Density and volume per atom computed for crystals of two elements

What follows is a table of density and volume per atom for 11 crystals of two elements, computed with RPBE in the unnamed code. I should add that the mean atomic mass was not calculated in the runs. You get it from the formula alone.

```
crystal           density (g/cm³)  volume per atom (Å³)  mean atomic mass (u)
NaH (rock salt)               1.3                 14.94                 12.00
SiC (wurtzite)                3.1                 10.66                 20.05
AlN (wurtzite)                3.1                 10.84                 20.49
BN (wurtzite)                 3.4                  6.06                 12.41
CdSe (wurtzite)               5.1                 31.07                 95.69
GaN (wurtzite)                5.8                 12.04                 41.87
SnSb (rock salt)              6.5                 30.50                120.23
PbSe (rock salt)              7.6                 31.21                143.09
LiHg (CsCl type)              8.6                 20.03                103.77
HfPd (CsCl type)             12.5                 18.93                142.46
OsSi (CsCl type)             13.8                 13.10                109.16
```

As a rough guide, the crystals whose mean atomic mass is higher are mostly also the ones whose density is higher. The tendency does not hold for PbSe and OsSi. Although PbSe has a higher mean atomic mass (143.09 u against 109.16 u), its density (7.6 g/cm³) is lower than that of OsSi (13.8 g/cm³). You might expect the crystal with heavier atoms to be denser, but PbSe is the less dense one. Its atoms occupy 31.21 Å³ each, compared with 13.10 Å³ in OsSi. As density is mean atomic mass divided by volume per atom, the larger volume is what tips the balance. Volumes from RPBE usually come out slightly larger than measured, so the densities are slightly too low.